## Calculated Poisson's ratio, shear modulus, longitudinal speed of sound and transverse speed of sound of crystals that contain carbon

Please find below the Poisson's ratio, shear modulus, longitudinal speed of sound and transverse speed of sound of 10 crystals that contain carbon, which I calculated with PBEsol in the unnamed plane-wave code.

```
crystal     structure  Poisson's ratio  shear modulus (GPa)  longitudinal speed of sound (km/s)  transverse speed of sound (km/s)
Ru4Si3C            R3            0.300                  105                               6.608                              3.53
Nb2W2C3        I4/mmm            0.260                  175                               6.734                              3.83
Co2C             Pnnm            0.319                  119                               7.396                              3.82
ZrNbC2         P4/nmm            0.211                  197                               8.573                              5.19
Si4GeSn2C5         Cm            0.248                   93                               7.500                              4.34
ZrNbC2           Pmmn            0.213                  197                               8.588                              5.19
TiNbPC         P4/mmm            0.244                  132                               8.117                              4.72
SiC4             R-3m            0.153                  271                              14.042                              8.99
TaMoC2           Pmm2            0.268                  186                               7.092                              3.99
NbAlC2           R-3m            0.267                  139                               8.706                              4.91
```

At 271 GPa, the shear modulus of SiC4 is the highest in the table. That of Si4GeSn2C5, at 93 GPa, is the lowest. Crystals with a higher transverse speed of sound tend, on the whole, to have a higher shear modulus as well. An exception can be seen in Si4GeSn2C5, whose transverse speed of sound (4.34 km/s) is higher than that of Nb2W2C3 (3.83 km/s), while its shear modulus (93 GPa) is lower than that of Nb2W2C3 (175 GPa).